This section reports calculated maximum atomic spin moment and gap between filled and empty levels for 13 point defects in crystals that contain hafnium. All values were obtained with AM05 as implemented in SIESTA. The crystal structures used in these calculations had previously been relaxed with PBEsol.

| crystal | crystal structure | defect | max. spin moment of an atom (μB) | gap between filled and empty levels (eV) |
|---|---|---|---|---|
| HfTiO4 | Pc | Ti vacancy, cell of 23 atoms | 0.83 | 0.000 |
| Ba2ZrHfO6 | P4/mmm | N-doped, cell of 30 atoms | 0.64 | 0.144 |
| ZrHfTiGeO8 | I-4 | Nb-doped, cell of 48 atoms | 0.73 | 0.102 |
| ZrHf2TiO8 | Pm | 6.25% N | 0.52 | 0.024 |
| HfSiO4 | F-43m | Si vacancy, cell of 23 atoms | 1.15 | 0.153 |
| ZrHfGeSnO8 | I-4 | Al-doped, cell of 48 atoms | 0.11 | 0.000 |
| HfO2 | P4_2/nmc | La-doped, cell of 24 atoms | 0.09 | 0.000 |
| ZrHfSi2O8 | I-4m2 | Sb-doped, cell of 36 atoms | 0.34 | 0.479 |
| Zr2HfTiO8 | I-4 | Zr vacancy (4-fold site), cell of 23 atoms | 0.59 | 0.285 |
| HfGeSn2O8 | Immm | Sn vacancy, cell of 23 atoms | 0.86 | 0.000 |
| ZrHfO4 | P-4m2 | Hf vacancy, cell of 23 atoms | 0.66 | 0.024 |
| HfSnO4 | I4_1md | 12.5% N | 0.82 | 0.240 |
| HfNiGe | I-4m2 | Ni-on-Hf antisite, +2% biaxial strain in the (001) plane, cell of 24 atoms | 0.81 | 0.000 |

Sorting the crystals by maximum atomic spin moment does not bring out any consistent trend in the gap between filled and empty levels. With a maximum atomic spin moment of 0.83 μB, the Ti vacancy in HfTiO4 is close to HfSnO4 with 12.5% N (0.82 μB). Their gaps between filled and empty levels, however, are clearly different: 0.000 eV for the Ti vacancy in HfTiO4 and 0.240 eV for HfSnO4 with 12.5% N.